For 10 crystals that contain aluminium, the bulk modulus and minimum optical phonon frequency were calculated with PET-OMAD-S+D3(BJ) using UPET 0.3.1 and are given below.

```
crystal,bulk modulus (GPa),min. optical phonon at Γ (cm⁻¹)
Sc3Al3In2N8 (Cm),179.85,12
Al3In2As4P (Imm2),69.13,44
AlGa7As5P3 (Cm),75.05,55
Y2Al2Ga3N7 (R3m),209.82,64
Al5As2P3 (Imm2),81.10,74
Al2AsP (P3m1),82.93,74
Sc2Al3GaN6 (P3m1),232.82,106
YScAl2N4 (R-3m),216.53,114
Sc2AlInN4 (Cm),203.77,163
Sc5AlN6 (C2/m),219.72,187
```

Among these crystals, the bulk modulus of Sc2Al3GaN6 is highest, at 232.82 GPa. That of Al3In2As4P is lowest, at 69.13 GPa. Crystals with a higher minimum optical phonon frequency tend to have a higher bulk modulus as well. AlGa7As5P3 departs from this trend: its minimum optical phonon frequency of 55 cm⁻¹ exceeds the 12 cm⁻¹ of Sc3Al3In2N8, yet its bulk modulus of 75.05 GPa is lower than the 179.85 GPa of Sc3Al3In2N8.